# Point defects in crystals that contain tantalum and their density of states near the Fermi level and outward shift of the neighbours

Each row of the table is one of 11 point defects in crystals that contain tantalum. The columns give the density of states near the Fermi level and outward shift of the neighbours. These are results of PBE calculations in the unnamed code.

```
crystal     crystal structure                                                                      defect  DOS within 0.4 eV of the Fermi level (states/eV per atom)  mean outward shift of neighbours (Å)
Ta2VB6                   R-3m                                          Ta-on-V antisite, cell of 36 atoms                                                       0.38                                  0.03
TaVC2                    R-3m                                                 V vacancy, cell of 27 atoms                                                       0.39                                  0.05
TaW2N3                  P-6m2                          N vacancy (next to 3 Ta and 3 W), cell of 23 atoms                                                       0.39                                 -0.02
TaW3Si7Ge                  Cm                                   W vacancy (site 2 of 3), cell of 35 atoms                                                       0.23                                 -0.07
TaW2                     Fmmm        W vacancy, −1.2% biaxial strain in the (001) plane, cell of 35 atoms                                                       0.60                                 -0.03
Ba3Ti2TaO9             P4/mmm                                         Ta-on-Ti antisite, cell of 30 atoms                                                       0.23                                 -0.01
HfTa3C4                  R-3m  Hf-on-Ta antisite, +3% biaxial strain in the (111) plane, cell of 32 atoms                                                       0.31                                  0.03
Ta3Nb2C5                 R-3m                                                Nb vacancy, cell of 39 atoms                                                       0.31                                  0.03
TaNb2P3                 P-6m2                                          P-on-Nb antisite, cell of 24 atoms                                                       0.38                                  0.03
TaW2Mo2N5                P3m1                                  Mo vacancy (site 1 of 2), cell of 39 atoms                                                       0.44                                  0.01
TiTaAlC                P6_3mc                                                Ti vacancy, cell of 31 atoms                                                       0.38                                  0.07
```

- The density of states near the Fermi level does not tell us much about the outward shift of the neighbours here.
- The mean outward shift of the neighbours is -0.03 Å for the 4 crystals that contain tungsten. It is 0.03 Å for the others.
- The outward shift of the neighbours ranges from -0.07 Å for the W vacancy in TaW3Si7Ge to 0.07 Å for the Ti vacancy in TiTaAlC.